## Table of change in volume per atom and distance to the site's neighbours, point defects in crystals that contain titanium

The table lists 16 point defects in crystals that contain titanium with their change in volume per atom and distance to the site's neighbours, calculated with PET-OMat-S in UPET.

```
crystal	crystal structure	defect	change in volume (%)	mean distance to neighbours (Å)
TiTaW2	P2/m	12.5% Bi	3.3	3.065
Ti5Nb	P6/mmm	Hf-doped, cell of 36 atoms	0.8	3.031
Ti	P6/mmm	W-doped, cell of 48 atoms	-0.2	2.864
TiWSi2Ge2	F222	16.7% V	-0.5	2.855
TiVSi4	P2_1/m	6.25% Zn	0.4	2.753
Ti2Al3Co	Pmm2	8.33% Ga	-0.2	2.710
HfTiCN	Pm	12.5% Cl	3.0	2.496
HfTiN2	P4/mmm	5% As	3.8	2.435
TiH2	fluorite	Sn-doped, cell of 48 atoms	3.0	2.421
Ti3NiCu2S8	R-3m	Pd-doped, cell of 28 atoms	0.7	2.348
SrCaTi2O6	I-42m	8.33% Cl	6.5	2.341
Mg4TiN4	P-43m	25% C	4.2	2.239
Ti4Bi2O11	C2/m	Si-doped, cell of 34 atoms	-0.3	2.228
TiNbAlC	P-3m1	Ta-doped, cell of 32 atoms	-0.1	2.164
SrTiO3	I4/mcm	Pb-doped, cell of 40 atoms	3.0	2.131
Ti3NiO6	R3	Mg-doped, cell of 40 atoms	-0.2	2.113
```

No clear relation between the change in volume per atom and the distance to the site's neighbours is seen in this table. The largest change in volume per atom in the table is found for SrCaTi2O6 with 8.33% Cl (6.5 %), the smallest for TiWSi2Ge2 with 16.7% V (−0.5 %).